Calculated values for crystals that contain molybdenum, volume per atom, density and maximum atomic spin moment

This memo covers 11 crystals that contain molybdenum. Their volume per atom, density and maximum atomic spin moment come from PBEsol calculations run in VASP and are given in the table that follows.

```
crystal,volume per atom (Å³),density (g/cm³),max. spin moment of an atom (μB)
CoMo3 (Pm-3n),14.09,10.22,0.855
TiTa2Co8Mo (P3m1),11.92,11.35,0.620
Cs2LiMoF6 (Fm-3m),15.76,5.08,2.500
FeMo (Cmme),13.27,9.50,2.215
V2MoSnO8 (Immm),10.75,5.72,1.314
Ti4MoAs4C (P3m1),14.94,6.66,0.397
MoF3 (R-3c),14.74,4.31,2.368
MoO2 (fluorite),9.80,7.22,1.784
K3MoBr6 (Fm-3m),34.84,3.30,2.381
Co7Mo6 (R-3m),12.26,10.30,0.942
MnMoS3 (P2_1/m),16.84,4.87,1.786
```

Of the crystals listed, Cs2LiMoF6 has the largest maximum atomic spin moment (2.500 μB) and Ti4MoAs4C has the smallest maximum atomic spin moment (0.397 μB). The table shows an inverse tendency between maximum atomic spin moment and density. A larger maximum atomic spin moment mostly comes with a lower density. A counterexample: FeMo (maximum atomic spin moment 2.215 μB, density 9.50 g/cm³) and V2MoSnO8 (maximum atomic spin moment 1.314 μB, density 5.72 g/cm³). The maximum atomic spin moment of FeMo is larger, yet its density is higher. Co7Mo6 and Ti4MoAs4C form a further exception. Co7Mo6 has 0.942 μB for its maximum atomic spin moment and Ti4MoAs4C has 0.397 μB, so the maximum atomic spin moment of Co7Mo6 is larger. Even so, Co7Mo6 has a density of 10.30 g/cm³, which is higher than the 6.66 g/cm³ of Ti4MoAs4C. Splitting the table by whether the crystals contain cobalt gives a mean maximum atomic spin moment of 0.806 μB for those 3 crystals and 1.843 μB for the rest.